Computed volume per atom and formation energy in crystals of space group P6_3/mmc

The table below lists the volume per atom and formation energy of 15 crystals of space group P6_3/mmc, which I calculated with PBEsol in VASP. One column differs from the others: the mean atomic mass is given by the formula, not by the calculations.

\begin{tabular}{lrrr}
\hline
crystal & mean atomic mass (u) & volume per atom (Å³) & formation energy (eV/atom) \\
\hline
ScMnO3 & 30 & 10.915 & -2.66 \\
Mn2Mo & 69 & 11.960 & -0.12 \\
GaWN2 & 70 & 10.551 & -0.21 \\
GaAgO2 & 52 & 11.930 & -1.33 \\
LuMg2 & 75 & 24.663 & 0.04 \\
Mo2AlC & 58 & 13.040 & -0.22 \\
LaAlSe3 & 81 & 27.198 & -1.27 \\
TiGe & 60 & 20.852 & -0.16 \\
PdRuGe & 93 & 14.067 & -0.11 \\
Ba3SbN & 110 & 31.680 & -0.96 \\
CuScO2 & 35 & 12.607 & -2.44 \\
Nb2RuC & 75 & 13.523 & -0.38 \\
AlCuO2 & 31 & 9.922 & -2.16 \\
NbIr3 & 167 & 14.627 & -0.64 \\
Pt2Sb3 & 151 & 22.214 & -0.32 \\
\hline
\end{tabular}

The volume per atom ranges from 9.922 Å³ for AlCuO2 up to 31.680 Å³ for Ba3SbN. Where the mean atomic mass is higher, the volume per atom is mostly larger as well. Compare GaWN2 and CuScO2. The mean atomic mass is 70 u for GaWN2 and 35 u for CuScO2, the volume per atom 10.551 Å³ and 12.607 Å³. Here the crystal with the higher mean atomic mass has the smaller volume per atom, contrary to the trend. If I average the volume per atom over the 4 crystals that contain oxygen, I get 11.343 Å³. For the rest the mean is 18.580 Å³.